We calculated the volume per atom, elastic constant C44 and elastic constant C12 of 13 crystals with the rock-salt structure with SevenNet-l3i5, using SevenNet. The results are summarized in the table.

\begin{tabular}{lrrr}
\hline
crystal & volume per atom (Å³) & C44 (GPa) & C12 (GPa) \\
\hline
YSe & 24.19 & 7.3 & 27.4 \\
SnS & 24.96 & 12.0 & 25.5 \\
PbTe & 35.41 & 12.3 & 9.1 \\
YS & 21.26 & 13.9 & 44.6 \\
LaS & 25.40 & 14.0 & 33.3 \\
YSb & 29.99 & 15.9 & 19.2 \\
PtSe & 18.67 & 20.6 & 95.5 \\
ZrAs & 20.58 & 24.4 & 55.9 \\
YAs & 24.88 & 28.7 & 33.1 \\
InC & 14.19 & 48.5 & 124.3 \\
VC & 9.01 & 99.6 & 124.3 \\
TiN & 9.60 & 126.0 & 180.5 \\
HfC & 12.57 & 160.1 & 111.5 \\
\hline
\end{tabular}

- At 35.41 Å³, the volume per atom of PbTe is the largest in the set. At the other end is VC, with 9.01 Å³.
- As a rule, the volume per atom is smaller where the elastic constant C12 is higher, though the trend is not strict.
- One exception is LaS. Its elastic constant C12 of 33.3 GPa is higher than the 27.4 GPa of YSe, but its volume per atom, 25.40 Å³, is larger than that of YSe, 24.19 Å³.